Listed below are the mean nearest-neighbour distance and elastic constant C12 of 11 crystals that contain rhodium, as obtained from calculations at the MACE-MPA-0 level with MACE 0.3.16.

| crystal | mean nearest-neighbour distance (Å) | C12 (GPa) |
|---|---|---|
| CoRhRu (P3m1) | 2.5831 | 179.20 |
| Ni2Pd2Rh3 (R3m) | 2.6350 | 148.10 |
| AlRhIr (P3m1) | 2.5453 | 145.77 |
| ZrRh (CsCl type) | 2.8612 | 144.83 |
| Co3Rh (R-3m) | 2.4997 | 141.55 |
| Al4Pt3Rh (R3) | 2.5707 | 128.48 |
| Fe5Rh4Ir (P4/m) | 2.6094 | 126.84 |
| Rh2Sb (antifluorite) | 2.6089 | 110.60 |
| GaRh3Ge2 (P6/mmm) | 2.5497 | 100.28 |
| LaRhSb (P-62m) | 2.9394 | 73.00 |
| Li8RhO6 (P6_3cm) | 1.9407 | 65.18 |

- With an elastic constant C12 of 179.20 GPa, CoRhRu stands at the top of the set. Li8RhO6 stands at the bottom, with 65.18 GPa.
- No consistent tendency in the elastic constant C12 can be read from the mean nearest-neighbour distance for this set of crystals.
- For CoRhRu the mean nearest-neighbour distance is 2.5831 Å, for GaRh3Ge2 it is 2.5497 Å, practically the same. Their elastic constant C12, however, is 179.20 GPa and 100.28 GPa respectively.